Crystals of space group I4mm that contain silicon, with computed elastic constant C13, transverse speed of sound, lattice parameter a and elastic constant C33

For 11 crystals of space group I4mm that contain silicon, the elastic constant C13, transverse speed of sound, lattice parameter a and elastic constant C33 were calculated with PET-OMat-S, using UPET, and the results are collected in the following table. It should be kept in mind that such calculations cannot establish whether every crystal listed can be made. Some are known only on paper.

| crystal | C13 (GPa) | transverse speed of sound (km/s) | a (Å) | C33 (GPa) |
|---|---|---|---|---|
| MoSiGe | 81 | 4.32 | 3.27 | 377 |
| TaNbWSi6 | 93 | 4.05 | 3.26 | 407 |
| TiCoNiSi6 | 116 | 4.02 | 3.64 | 214 |
| VW2Si3Ge3 | 87 | 3.79 | 3.27 | 374 |
| NbW2Si3Ge3 | 82 | 3.72 | 3.31 | 391 |
| HfW2Si3Ge3 | 84 | 3.30 | 3.31 | 338 |
| CoNiRuSi6 | 138 | 2.96 | 3.81 | 200 |
| SrPtSi3 | 67 | 2.75 | 4.36 | 170 |
| CoW2Si3Ge3 | 100 | 2.74 | 3.29 | 374 |
| CeNi2SiGe | 91 | 2.62 | 4.07 | 180 |
| Ni6SiTe2 | 104 | 2.31 | 3.74 | 156 |

Crystals with a higher transverse speed of sound are generally found to have a higher elastic constant C33 as well, although the trend is not followed in every case. If TiCoNiSi6 is compared with CoW2Si3Ge3, the tendency is seen to be reversed. The transverse speed of sound of TiCoNiSi6 (4.02 km/s) is higher than that of CoW2Si3Ge3 (2.74 km/s), whereas its elastic constant C33 (214 GPa) is lower than that of CoW2Si3Ge3 (374 GPa). Of the crystals listed, MoSiGe has the highest transverse speed of sound (4.32 km/s), while Ni6SiTe2 has the lowest transverse speed of sound (2.31 km/s).